### Films with (0001) faces: calculated density of states near the Fermi level and work function

Using ABINIT 10.8.3 at the PBEsol level, we have calculated the density of states near the Fermi level and work function of 11 films with (0001) faces. The results are collected in the table below.

```json
[
  {"crystal": "InBi(0001)", "crystal structure": "–", "film": "8 Å, In at the surface", "DOS within 0.2 eV of the Fermi level (states/eV per atom)": 0.539, "work function (eV)": 3.93},
  {"crystal": "Cd(0001)", "crystal structure": "hcp", "film": "13.2 Å", "DOS within 0.2 eV of the Fermi level (states/eV per atom)": 0.220, "work function (eV)": 3.98},
  {"crystal": "Au(0001)", "crystal structure": "hcp", "film": "7.2 Å", "DOS within 0.2 eV of the Fermi level (states/eV per atom)": 0.323, "work function (eV)": 5.33},
  {"crystal": "Li(0001)", "crystal structure": "hcp", "film": "20.0 Å", "DOS within 0.2 eV of the Fermi level (states/eV per atom)": 0.505, "work function (eV)": 3.29},
  {"crystal": "Pt2Si3(0001)", "crystal structure": "P6_3/mmc", "film": "12.0 Å", "DOS within 0.2 eV of the Fermi level (states/eV per atom)": 0.299, "work function (eV)": 4.39},
  {"crystal": "Ag(0001)", "crystal structure": "P6_3/mmc", "film": "11.8 Å", "DOS within 0.2 eV of the Fermi level (states/eV per atom)": 0.285, "work function (eV)": 4.68},
  {"crystal": "MgAl2(0001)", "crystal structure": "CdI2 type", "film": "7.2 Å", "DOS within 0.2 eV of the Fermi level (states/eV per atom)": 0.603, "work function (eV)": 4.11},
  {"crystal": "SnBi(0001)", "crystal structure": "–", "film": "8 Å, Sn at the surface", "DOS within 0.2 eV of the Fermi level (states/eV per atom)": 0.785, "work function (eV)": 4.34},
  {"crystal": "Fe2O3(0001)", "crystal structure": "R-3c", "film": "6.6 Å", "DOS within 0.2 eV of the Fermi level (states/eV per atom)": 0.815, "work function (eV)": 4.13},
  {"crystal": "IrRu2(0001)", "crystal structure": "CdI2 type", "film": "6.6 Å", "DOS within 0.2 eV of the Fermi level (states/eV per atom)": 1.001, "work function (eV)": 5.21},
  {"crystal": "Sc(0001)", "crystal structure": "hcp", "film": "7.6 Å", "DOS within 0.2 eV of the Fermi level (states/eV per atom)": 2.603, "work function (eV)": 3.52}
]
```

Values of the work function range from 3.29 eV for Li(0001) to 5.33 eV for Au(0001). Within this set, the work function shows no evident dependence on the density of states near the Fermi level.